# Net spin moments per atom for crystals of space group Cm

For 8 crystals of space group Cm, the table gives the net spin moments per atom, as calculated with LDA in VASP 6.6.1. Structural relaxation was done separately, with PBE. Unlike the other columns, the mean atomic mass is not a result of the calculations but of the formula.

| crystal | mean atomic mass (u) | net moment per atom (μB) |
|---|---|---|
| NiAgAuPd | 117.49 | 0.100 |
| TiVO4 | 27.13 | 0.167 |
| Nb3Co5Ni3 | 68.13 | 0.115 |
| NiCuAgPd | 84.13 | 0.068 |
| Ga2Co3Sn2 | 79.09 | 0.221 |
| Nb3Co3Ni5 | 68.09 | 0.000 |
| NiCu2Ru | 71.71 | 0.000 |
| Na2MnSnTe4 | 91.25 | 0.428 |

The 5 crystals that contain nickel have a mean net spin moment per atom of 0.057 μB, the others one of 0.272 μB. Mean atomic mass and net spin moment per atom appear unrelated in these data.